Table of calculated Debye temperature and volume per atom: crystals of four elements

This memo collects calculated Debye temperature and volume per atom for 8 crystals of four elements. The calculations were run with PBEsol in the unnamed plane-wave code.

```
crystal	elastic Debye temperature (K)	volume per atom (Å³)
LiTa2CuO6 (R-3)	456	10.75
Y2Sc5AlN8 (P4/mmm)	796	11.72
CuAgIrRu (P4mm)	381	13.90
Zr5HfAl2N2 (Amm2)	471	16.97
GaCdCuS3 (Cm)	297	20.23
Bi4IBr3O4 (Pm)	184	22.34
SiGe6Sn4C (Cm)	295	23.79
AlGa3Sb3P (R3m)	288	26.35
```

Of the crystals in the table, Y2Sc5AlN8 has the highest Debye temperature, at 796 K, and Bi4IBr3O4 has the lowest, at 184 K. The volume per atom and the Debye temperature mostly move in opposite directions. A crystal with a larger volume per atom usually has a lower Debye temperature. Compare Y2Sc5AlN8 and LiTa2CuO6: the volume per atom is larger for Y2Sc5AlN8 (11.72 Å³ as opposed to 10.75 Å³), yet the Debye temperature of Y2Sc5AlN8 is higher, at 796 K against 456 K. The mean Debye temperature is 518 K for the 3 crystals that contain aluminium, and 323 K for all the others.